For 10 point defects in crystals that contain sulfur, the table gives maximum shift of a host atom and defect formation energy. The values come from PBE+D3(BJ) calculations that I run in VASP.

| crystal | crystal structure | defect | max. shift of a host atom (Å) | defect formation energy (eV) |
|---|---|---|---|---|
| ZrHf3Se3S5 | Pm | S vacancy (site 2 of 5), cell of 23 atoms | 0.066 | 4.293 |
| W4SeS7 | P3m1 | S vacancy (site 1 of 7), cell of 47 atoms | 0.049 | 3.532 |
| Mo2SeS3 | Pmn2_1 | Se vacancy, cell of 23 atoms | 0.053 | 2.791 |
| SbSBr | Pnma | Br vacancy, cell of 23 atoms | 0.172 | 2.491 |
| WSeS | P-6m2 | S interstitial, cell of 37 atoms | 1.496 | 1.590 |
| Nb2W2SeS7 | P3m1 | Nb interstitial, cell of 37 atoms | 1.431 | 1.485 |
| TiS2 | CdI2 type | Ti interstitial, +3% biaxial strain in the (0001) plane, cell of 28 atoms | 0.122 | 1.061 |
| Sb2Te2S | P1 | Te-on-Sb antisite (site 3 of 6), cell of 30 atoms | 0.181 | 0.954 |
| Ga4Se3S | P3m1 | Se-on-S antisite, cell of 32 atoms | 0.041 | 0.264 |
| V2TeS3 | P3m1 | S-on-Te antisite, cell of 24 atoms | 0.075 | −1.348 |

I see no clear relation between the defect formation energy and the maximum shift of a host atom in this table. The Se-on-S antisite in Ga4Se3S has the smallest maximum shift of a host atom, 0.041 Å, and the S interstitial in WSeS the largest, 1.496 Å.

Each defect is neutral, and its energy is for atoms exchanged with the pure elements.